This section reports calculated surface energy, density of states near the Fermi level and mean nearest-neighbour distance for 7 films with (001) faces that contain gold. All values come from PBEsol calculations carried out in VASP 6.6.1.

<table>
<tr><th>crystal</th><th>crystal structure</th><th>film</th><th>surface energy (J/m²)</th><th>DOS within 0.2 eV of the Fermi level (states/eV per atom)</th><th>mean nearest-neighbour distance (Å)</th></tr>
<tr><td>Sr2AuC(001)</td><td>Cmcm</td><td>5.0 Å</td><td>0.57</td><td>1.469</td><td>2.6895</td></tr>
<tr><td>Au(001)</td><td>fcc</td><td>10.3 Å</td><td>1.18</td><td>0.265</td><td>2.8639</td></tr>
<tr><td>Cd2Au3(001)</td><td>C2/m</td><td>9.5 Å</td><td>0.97</td><td>0.306</td><td>2.7567</td></tr>
<tr><td>Au8Pt(001)</td><td>I4/mmm</td><td>8.1 Å</td><td>1.30</td><td>0.300</td><td>2.8092</td></tr>
<tr><td>AlAu2(001)</td><td>I4/mmm</td><td>4.4 Å</td><td>1.33</td><td>0.430</td><td>2.7349</td></tr>
<tr><td>TiAu2(001)</td><td>I4/mmm</td><td>12.7 Å</td><td>1.96</td><td>1.048</td><td>2.7765</td></tr>
<tr><td>Ag2Au3(001)</td><td>Immm</td><td>21.5 Å</td><td>1.17</td><td>0.271</td><td>2.8327</td></tr>
</table>

Crystals with a higher density of states near the Fermi level tend, on the whole, to have a smaller mean nearest-neighbour distance. TiAu2(001) and Cd2Au3(001) illustrate an exception: the density of states near the Fermi level of TiAu2(001) (1.048 states/eV per atom) is higher than that of Cd2Au3(001) (0.306 states/eV per atom), but the mean nearest-neighbour distance of TiAu2(001) (2.7765 Å) is larger than that of Cd2Au3(001) (2.7567 Å). At 2.8639 Å, the mean nearest-neighbour distance of Au(001) exceeds that of every other entry, and at 2.6895 Å, the mean nearest-neighbour distance of Sr2AuC(001) is below all the rest.